Each row is one of 9 crystals that contain phosphorus, and the columns give its density and isotopically pure lattice thermal conductivity at 300 K as calculated with r2SCAN using the unnamed code.

| crystal | structure | density (g/cm³) | lattice thermal conductivity at 300 K, single isotopes (W/(m K)) |
|---|---|---|---|
| Ga8Sb7P | F-43m | 5.401 | 21.69 |
| In3Sb2P | Imm2 | 5.395 | 12.35 |
| GaIn5BiP5 | Pmm2 | 5.243 | 5.94 |
| CdSnAsP | I2_12_12_1 | 5.204 | 12.28 |
| AlIn2AsP2 | P3m1 | 4.398 | 35.88 |
| AlGa2InP4 | P3m1 | 3.885 | 41.87 |
| AlGa3P4 | P3m1 | 3.674 | 66.44 |
| Al7Sb2As2P3 | R3m | 3.396 | 28.36 |
| Al3InP4 | Amm2 | 3.051 | 38.13 |

As a rule, the higher the isotopically pure lattice thermal conductivity at 300 K, the lower the density, though not without exceptions. One pair that goes against it is Ga8Sb7P (isotopically pure lattice thermal conductivity at 300 K 21.69 W/(m K), density 5.401 g/cm³) and GaIn5BiP5 (isotopically pure lattice thermal conductivity at 300 K 5.94 W/(m K), density 5.243 g/cm³). Ga8Sb7P has the higher isotopically pure lattice thermal conductivity at 300 K, yet its density is higher. The highest density in the table belongs to Ga8Sb7P (5.401 g/cm³), the lowest to Al3InP4 (3.051 g/cm³). Take the 5 crystals that contain aluminium. Their mean density is 3.681 g/cm³, against 5.311 g/cm³ for the others.